This entry collects 8 crystals of four elements. For each one I list the density and band gap, calculated in VASP at the PBE level.

| crystal | structure | density (g/cm³) | band gap (eV) |
|---|---|---|---|
| Ba2TiSi2O8 | P4bm | 4.28 | 3.852 |
| ZrHf2TiO8 | P-4m2 | 7.82 | 2.294 |
| BaLi2SnSe4 | I-4 | 4.08 | 1.263 |
| NiSnP2O8 | C2/m | 4.37 | 0.845 |
| AlGa2BiAs2 | I-4m2 | 5.46 | 0.000 |
| CoNiPd2Ge4 | Pm | 8.61 | 0.000 |
| Au4GePbP4 | Amm2 | 9.46 | 0.000 |
| FeCu2PdN | P4/mmm | 8.58 | 0.000 |

I see a tendency for the band gap to be smaller where the density is higher. Compare ZrHf2TiO8 and NiSnP2O8. The density of ZrHf2TiO8 is higher (7.82 g/cm³ against 4.37 g/cm³), and still its band gap is larger (2.294 eV against 0.845 eV). The 3 crystals that contain oxygen have a mean band gap of 2.330 eV, the others one of 0.253 eV.